## A table of formation energy and lattice parameter a for crystals of space group P2 that contain oxygen

Calculations with SevenNet-0 in SevenNet 0.13.0 provide the formation energy and lattice parameter a of the 13 crystals of space group P2 that contain oxygen gathered in the table below.

| crystal | formation energy (eV/atom) | a (Å) |
|---|---|---|
| HfSi3O8 | −2.7441 | 4.37 |
| HfSn3O8 | −2.1416 | 4.84 |
| TaNbIn2O8 | −2.3020 | 4.91 |
| LuScTaNbO8 | −3.1931 | 4.93 |
| SiCO4 | −1.8255 | 5.01 |
| YScNb2O8 | −3.0726 | 5.01 |
| GeCO4 | −1.2568 | 5.11 |
| Y2TaNbO8 | −3.2128 | 5.16 |
| GeSnO4 | −1.4969 | 5.21 |
| SnSiO4 | −2.0739 | 5.23 |
| SnCO4 | −1.1849 | 5.24 |
| TiSiO4 | −2.9175 | 5.29 |
| ZrHfGe2O8 | −2.4911 | 5.45 |

No clear connection between the lattice parameter a and the formation energy can be made out in this table. Averaged over the 3 crystals that contain germanium, the lattice parameter a comes to 5.26 Å, compared with 5.00 Å for the remainder. The series SiCO4 5.01 Å, GeCO4 5.11 Å, SnCO4 5.24 Å differs only in one element, taken from successively lower rows of the same group, and the lattice parameter a grows at every step.